Sheets that contain selenium: calculated layer spacing and minimum direct gap

The table lists the layer spacing and minimum direct gap of 13 sheets that contain selenium, calculated with r2SCAN+D3(BJ)-ATM in the unnamed plane-wave code.

| crystal | form | layer spacing (Å) | minimum direct gap (eV) |
|---|---|---|---|
| WSeS | 4 layers | 6.49 | 1.7 |
| Sn2SeS3 | 3 layers | 6.09 | 1.3 |
| Al2GaInTeSe3 | 4 layers | 8.44 | 1.3 |
| MoSeS | 3 layers | 6.48 | 1.6 |
| Y2Te2Se | turned 180°, Te over Y | 10.33 | 1.9 |
| Sn4Se7S | 2 layers | 6.25 | 1.1 |
| Sn4Se5S3 | 3 layers | 6.19 | 1.2 |
| InSe | 3 layers | 8.51 | 1.3 |
| WMoSe4 | 2 layers | 6.60 | 1.5 |
| Bi2Sb2Te3Se3 | 2 layers | 10.19 | 0.8 |
| Ga2TeSe | 4 layers | 8.31 | 0.7 |
| GaSe | 3 layers | 8.10 | 1.9 |
| ZrHf2Se6 | 2 layers | 6.25 | 1.6 |

The layer spacing shows no systematic dependence on the minimum direct gap among these crystals. The mean layer spacing is 9.32 Å among the 4 crystals that contain tellurium and 6.77 Å among the remainder. The layer spacing of Y2Te2Se, 10.33 Å, is the largest layer spacing in the set. At the other end lies Sn2SeS3, with 6.09 Å.